Point defects in crystals that contain barium: distance to the site's neighbours and change in volume per atom

For 11 point defects in crystals that contain barium, we calculated the distance to the site's neighbours and change in volume per atom with MACE-MPA-0 in MACE 0.3.16, and the results are gathered in the table below.

| crystal | crystal structure | defect | mean distance to neighbours (Å) | change in volume (%) |
|---|---|---|---|---|
| BaTiO3 | R3m | 14.3% La | 2.792 | -1.7 |
| BaSrSi4 | P-3m1 | Ni-doped, cell of 24 atoms | 2.240 | -1.3 |
| BaSr3Cu2O6 | C2 | 16.7% Li | 2.110 | -0.1 |
| BaPd5 | P6/mmm | Cs-doped, cell of 36 atoms | 3.497 | 0.3 |
| Ba2LaAg3O7 | Pmmm | 14.3% N | 2.024 | 0.4 |
| Ba5Al5Pb | P-6m2 | In-doped, cell of 33 atoms | 2.870 | 0.8 |
| BaSrTi2O6 | R3m | 16.7% F | 2.155 | 1.0 |
| BaLaGaO4 | P2_12_12_1 | Cd-doped, cell of 28 atoms | 2.209 | 1.7 |
| BaIF | P4/nmm | 12.5% S | 4.036 | 1.8 |
| Ba3Na2SrLi2H12 | P-4m2 | Hg-doped, cell of 40 atoms | 2.032 | 3.2 |
| BaSrCl2F2 | Imma | I-doped, cell of 24 atoms | 3.440 | 4.7 |

I-doped BaSrCl2F2 has the largest change in volume per atom of the table, 4.7 %. At the other end is BaTiO3 with 14.3% La, with -1.7 %. If we compare the distance to the site's neighbours with the change in volume per atom, no consistent pattern appears for these crystals. The distance to the site's neighbours of Ba2LaAg3O7 with 14.3% N (2.024 Å) is close to that of Hg-doped Ba3Na2SrLi2H12 (2.032 Å). Their change in volume per atom, however, is quite different, 0.4 % for Ba2LaAg3O7 with 14.3% N and 3.2 % for Hg-doped Ba3Na2SrLi2H12.